For 19 crystals of space group C2/m that contain nickel, the shear modulus, maximum zone-centre phonon frequency without LO shift and mean nearest-neighbour distance were computed with EAM using LAMMPS, and the results are collected in the following table.

```
crystal     shear modulus (GPa)  max. phonon at Γ, no LO shift (cm⁻¹)  mean nearest-neighbour distance (Å)
Co2NiPt3                     64                                 252.9                                 2.60
Co2NiPdPt2                   62                                 257.4                                 2.60
CoNi6Pt7                     58                                 245.3                                 2.59
Ni5Au2                       40                                 231.5                                 2.59
NiCu7                        53                                 262.6                                 2.55
Ni5Ag2                       33                                 258.0                                 2.52
FeNi4Pd2                     46                                 273.4                                 2.51
Fe3Ni2Pd                     45                                 273.5                                 2.51
NiCu2Pt                      61                                 284.7                                 2.51
CoNi2Cu                      76                                 312.7                                 2.50
Ni7Pd                        75                                 308.1                                 2.49
Co2Ni3Cu                     75                                 312.9                                 2.49
CoNiCu                       70                                 308.5                                 2.49
Fe3Ni8Pt                     67                                 307.5                                 2.49
FeNi7                        78                                 318.2                                 2.49
Ni4Pd                        62                                 278.8                                 2.49
Ni4Pt                        72                                 297.4                                 2.47
Fe7Ni                        77                                 373.5                                 2.44
Fe4Ni                        72                                 370.1                                 2.41
```

When the crystals are compared in pairs, the one with the higher shear modulus usually also has the higher maximum zone-centre phonon frequency without LO shift. Compare Co2NiPt3 and Fe3Ni2Pd: the shear modulus is higher for Co2NiPt3 (64 GPa against 45 GPa), whereas the maximum zone-centre phonon frequency without LO shift of Co2NiPt3 is lower (252.9 cm⁻¹ against 273.5 cm⁻¹). This does not follow the tendency. The lowest shear modulus was calculated for Ni5Ag2, 33 GPa, whereas FeNi7 reaches the highest shear modulus in the set, 78 GPa.